**Computed maximum atomic spin moments of crystals of three elements**

For 8 crystals of three elements, we calculated maximum atomic spin moments with vdW-DF-cx as implemented in VASP, and the results are collected below. The structures used here had already been relaxed with r2SCAN. The formula alone gives the mean atomic mass, so that column does not depend on the calculations.

```
crystal   structure  mean atomic mass (u)  max. spin moment of an atom (μB)
Co2Ni5Pt     I4/mmm                    76                               1.7
BiFeO3          R3c                    63                               3.6
Co2NiPt5     I4/mmm                   144                               1.9
AlFeCo2     Heusler                    50                               2.7
FePbO2         Cmcm                    74                               2.2
CoNiPt2      P4/mmm                   127                               1.9
CrBiO3          R3c                    62                               2.7
SrRuO3       I4/mcm                    47                               1.1
```

At one end of the maximum atomic spin moment range we find BiFeO3 with 3.6 μB, and at the other end SrRuO3 with 1.1 μB. Knowing the maximum atomic spin moment of a crystal here tells you little about its mean atomic mass. Among the crystals that contain iron, 3 in number, the mean maximum atomic spin moment is 2.8 μB. For the other crystals it is 1.9 μB.